## Density and volume per atom of crystals that contain calcium: calculated values

Using UPET at the PET-OMat-S+D3(BJ) level, the density and volume per atom were worked out for 12 crystals that contain calcium, as the table shows. The mean atomic mass in the table was not a result of the calculations. It followed directly from the chemical formula.

<table>
<tr><th>crystal</th><th>density (g/cm³)</th><th>mean atomic mass (u)</th><th>volume per atom (Å³)</th></tr>
<tr><td>CaPb2I6 (P3m1)</td><td>5.47</td><td>135</td><td>41.033</td></tr>
<tr><td>Ca5Se4O (I4/mmm)</td><td>3.79</td><td>53</td><td>23.341</td></tr>
<tr><td>CaSe (rock salt)</td><td>3.90</td><td>60</td><td>25.344</td></tr>
<tr><td>CaSn2O5 (C2/c)</td><td>5.24</td><td>45</td><td>14.153</td></tr>
<tr><td>RbCaIBr2 (Pmma)</td><td>3.51</td><td>82</td><td>39.010</td></tr>
<tr><td>Ba4CaO5 (I4/mmm)</td><td>5.49</td><td>67</td><td>20.264</td></tr>
<tr><td>CaF2 (fluorite)</td><td>3.16</td><td>26</td><td>13.685</td></tr>
<tr><td>CaZn3O4 (I-42m)</td><td>4.71</td><td>38</td><td>13.230</td></tr>
<tr><td>Ca3AsPO8 (R3m)</td><td>3.73</td><td>27</td><td>12.132</td></tr>
<tr><td>Ba2CaTeO6 (Fm-3m)</td><td>5.94</td><td>54</td><td>15.044</td></tr>
<tr><td>CaCdPCl (P-6m2)</td><td>3.42</td><td>55</td><td>26.609</td></tr>
<tr><td>CaZnF4 (I4_1/amd)</td><td>4.13</td><td>30</td><td>12.159</td></tr>
</table>

Among these crystals, CaPb2I6 had the largest volume per atom, at 41.033 Å³, and Ca3AsPO8 the smallest, at 12.132 Å³. The mean atomic mass and the volume per atom tended to go up together in this table.

Not every pair followed this tendency. Ba4CaO5 had the higher mean atomic mass (67 u against 55 u for CaCdPCl), yet its volume per atom was smaller: 20.264 Å³ against 26.609 Å³. Ba2CaTeO6 and CaCdPCl matched closely in mean atomic mass, with 54 u and 55 u, while their volumes per atom of 15.044 Å³ and 26.609 Å³ were clearly apart. For the 6 crystals that contain oxygen, the average volume per atom was 16.361 Å³. The remaining crystals averaged 26.307 Å³.